The table lists volume per atom and density for 13 crystals that contain magnesium, calculated with PET-OMat-S in UPET 0.3.1. The mean atomic mass is fixed by the chemical formula rather than computed.

| crystal | structure | mean atomic mass (u) | volume per atom (Å³) | density (g/cm³) |
|---|---|---|---|---|
| MgNb3 | Pm-3n | 76 | 18.698 | 6.73 |
| Mg4Sc2NbVSb4 | C222 | 68 | 21.634 | 5.23 |
| MgCd2HgSe2S2 | Pm | 84 | 27.422 | 5.09 |
| MgCuMo2O8 | P2 | 34 | 11.163 | 5.05 |
| MgZn3O4 | P-43m | 36 | 12.349 | 4.78 |
| EuMg | CsCl type | 88 | 32.012 | 4.57 |
| Mg2ZnCdO4 | Pm | 36 | 13.376 | 4.51 |
| MgZnTe2 | Pmc2_1 | 86 | 32.086 | 4.46 |
| MgCd5S6 | Cm | 65 | 25.642 | 4.20 |
| Mg3Zn3SeS5 | P3m1 | 42 | 22.240 | 3.16 |
| Mg4Se3S | R3m | 46 | 25.967 | 2.93 |
| Mg6TeSeS4 | P3 | 40 | 25.321 | 2.63 |
| MgH2 | fluorite | 9 | 8.804 | 1.65 |

The volume per atom and the mean atomic mass tend to rise together: a larger volume per atom usually comes with a higher mean atomic mass. Mg4Se3S and MgNb3 go against this. The volume per atom is 25.967 Å³ for Mg4Se3S and 18.698 Å³ for MgNb3, while the mean atomic mass is 46 u for Mg4Se3S and 76 u for MgNb3, so Mg4Se3S has the lower mean atomic mass despite its larger volume per atom. A mean volume per atom of 12.296 Å³ holds for the 3 crystals that contain oxygen, compared with 23.983 Å³ for the others. The volume per atom ranges from 8.804 Å³ for MgH2 up to 32.086 Å³ for MgZnTe2.

Calculations of this kind do not show whether all of these crystals can be made, and some of them exist only on paper.